## Results for point defects in crystals that contain carbon: change in volume per atom and distance to the site's neighbours

This table holds calculated values of the change in volume per atom and distance to the site's neighbours for 14 point defects in crystals that contain carbon, obtained with MACE-MPA-0 in MACE.

\begin{tabular}{lrrrr}
\hline
crystal & crystal structure & defect & change in volume (\%) & mean distance to neighbours (Å) \\
\hline
LiCSN & P6\_3mc & Zn-doped, cell of 32 atoms & -1.1 & 1.94 \\
Si2GeC & P6\_3mc & B-doped, cell of 32 atoms & 0.4 & 1.99 \\
SiC & wurtzite & 6.25\% Au & 2.1 & 2.12 \\
Ti5C2N3 & I4/mmm & 10\% W & 0.3 & 2.15 \\
TaNbC & P3m1 & W-doped, cell of 27 atoms & -0.7 & 2.17 \\
Ti3Ta3Al2C4 & P3m1 & Zr-doped, cell of 48 atoms & 1.0 & 2.24 \\
WMo2C3 & P-6m2 & Nb-doped, cell of 24 atoms & 1.1 & 2.24 \\
Ta3AlC2 & P6\_3/mmc & O-doped, cell of 48 atoms & 0.3 & 2.25 \\
Zr3C2 & R-3c & 25\% N & -1.2 & 2.31 \\
Hf4CN3 & I4/mmm & 16.7\% B & 2.2 & 2.32 \\
ZrHf7CN7 & Cm & O-doped, cell of 32 atoms & 0.1 & 2.33 \\
NbMnC & Pnc2 & P-doped, cell of 24 atoms & 3.6 & 2.35 \\
Hf6CN5 & P-3m1 & S-doped, cell of 36 atoms & 2.3 & 2.47 \\
Sc3V3Tl2C2 & P-4m2 & 12.5\% Au & -0.7 & 3.07 \\
\hline
\end{tabular}

The distance to the site's neighbours is largest for Sc3V3Tl2C2 with 12.5% Au, at 3.07 Å, and smallest for Zn-doped LiCSN, at 1.94 Å. In this table, the distance to the site's neighbours does not follow the change in volume per atom in any clear way.